This table gives formation energy and density of states near the Fermi level for 11 crystals of space group P2/m. The values are not measured. They were calculated with PBEsol, using GPAW. The column with the mean atomic mass was not calculated. It is obtained from the formula of each crystal.

| crystal | mean atomic mass (u) | formation energy (eV/atom) | DOS within 0.2 eV of the Fermi level (states/eV per atom) |
|---|---|---|---|
| ZnReS4 | 63.3 | -0.34 | 0.46 |
| Co4PdPt2Ru | 104.2 | 0.08 | 1.28 |
| InAu3Sn | 164.9 | -0.16 | 0.30 |
| CoNiAu2Sn4 | 123.3 | -0.24 | 0.48 |
| Co2PtPbO4 | 73.0 | -0.88 | 0.27 |
| FeReS4 | 61.7 | -0.55 | 0.32 |
| Ni5Si3Ge2 | 52.3 | -0.30 | 0.41 |
| CoCuPt2 | 128.2 | -0.01 | 1.19 |
| CaAl2C2 | 23.6 | 0.20 | 0.26 |
| PdPtTe4 | 135.3 | -0.40 | 0.45 |
| HfTiV2N4 | 48.0 | -1.48 | 0.51 |

Knowing the density of states near the Fermi level of a crystal in this table does not tell us much about its mean atomic mass. The 4 crystals that contain cobalt have a mean density of states near the Fermi level of 0.80 states/eV per atom. The mean for the other crystals is 0.39 states/eV per atom.